The table below holds calculated values of elastic constant C44 and shear modulus for 11 crystals that contain gallium. All of them come from PBE runs in the unnamed plane-wave code.

| crystal | structure | C44 (GPa) | shear modulus (GPa) |
|---|---|---|---|
| CsGaF4 | I-4m2 | 3.12 | 4.18 |
| GaInS3 | R-3 | 18.00 | 24.87 |
| GaAuGeSe4 | I-4 | 23.44 | 18.53 |
| Ga3BiAs2 | I-4m2 | 33.86 | 27.98 |
| Ga4SbAsP2 | R3m | 35.01 | 37.03 |
| GaAs | zinc blende | 51.17 | 40.63 |
| LuSc3Al2Ga2O12 | R3 | 73.99 | 79.73 |
| GaInO3 | P6_3/mmc | 87.85 | 72.99 |
| AlGaIn2O6 | P-6m2 | 97.27 | 79.70 |
| ScAlGa2N4 | P-42m | 104.35 | 74.70 |
| GaN | zinc blende | 145.01 | 102.63 |

Of all entries, GaN reaches the highest shear modulus (102.63 GPa), while CsGaF4 stays at the lowest (4.18 GPa). In most pairs of crystals, the one with the higher shear modulus also has the higher elastic constant C44. LuSc3Al2Ga2O12 and ScAlGa2N4 go against this tendency: LuSc3Al2Ga2O12 has the higher shear modulus (79.73 GPa against 74.70 GPa), yet its elastic constant C44 is lower (73.99 GPa against 104.35 GPa).